### Table of minimum optical phonon frequency, lattice thermal conductivity at 300 K and volume per atom: crystals of three elements

This table holds calculated minimum optical phonon frequency, lattice thermal conductivity at 300 K and volume per atom for 6 crystals of three elements. The method is PBEsol, and the program is the unnamed code.

```
crystal   structure  min. optical phonon at Γ (cm⁻¹)  lattice thermal conductivity at 300 K (W/(m K))  volume per atom (Å³)
RbInTe2      I4/mcm                             43.7                                              1.0                  35.3
ZnHgSe2      Pmn2_1                             22.2                                              1.7                  25.3
Ga2InAs3       Imm2                             56.8                                             17.7                  24.4
Al3Ga2P5      I-4m2                             77.8                                             35.8                  20.3
YVO4       I4_1/amd                             88.9                                              8.6                  13.1
Lu2Si2O7       C2/m                             89.2                                              8.9                  12.5
```

The highest minimum optical phonon frequency belongs to Lu2Si2O7 (89.2 cm⁻¹), the lowest to ZnHgSe2 (22.2 cm⁻¹). A higher minimum optical phonon frequency tends to go with a smaller volume per atom. Against this tendency, the minimum optical phonon frequency of RbInTe2 exceeds that of ZnHgSe2 (43.7 cm⁻¹ against 22.2 cm⁻¹), while its volume per atom is larger: 35.3 Å³ against 25.3 Å³.